Effective electron mass and minimum direct gap of crystals of space group P3m1

The table below lists the effective electron mass and minimum direct gap of 12 crystals of space group P3m1, calculated with mBJ in VASP. All structures had been relaxed with PBEsol before these calculations were made. Note on the columns: the mean atomic mass is obtained from the formula, not from the calculations.

| crystal | mean atomic mass (u) | electron mass (mₑ) | minimum direct gap (eV) |
|---|---|---|---|
| HgPbSeS | 129.71 | 0.207 | 1.3 |
| Mg2HgTe3 | 105.33 | 0.136 | 1.2 |
| ZnHgS2 | 82.52 | 0.205 | 1.7 |
| Al3GaSb4 | 79.71 | 0.120 | 1.1 |
| ZnCd3Se2S2 | 78.08 | 0.219 | 2.1 |
| AlGaInAs3 | 72.72 | 0.100 | 1.0 |
| MgZn2Se3 | 65.33 | 0.218 | 3.0 |
| GaAl3As4 | 56.29 | 0.161 | 1.9 |
| CaZn2SeS2 | 52.32 | 0.279 | 3.3 |
| MgSnN2 | 42.76 | 0.170 | 0.7 |
| Al2InN3 | 35.13 | 0.284 | 2.0 |
| TiSi2C3 | 23.34 | 0.650 | 1.7 |

In general, the larger the effective electron mass, the larger the minimum direct gap, although the trend is not strict. The trend does not hold for every pair. TiSi2C3 has the larger effective electron mass (0.650 mₑ against 0.218 mₑ), yet its minimum direct gap is smaller than that of MgZn2Se3 (1.7 eV against 3.0 eV). With effective electron mass values of 0.279 mₑ and 0.284 mₑ, CaZn2SeS2 and Al2InN3 are almost equal in this respect. Their minimum direct gaps, 3.3 eV and 2.0 eV, differ clearly.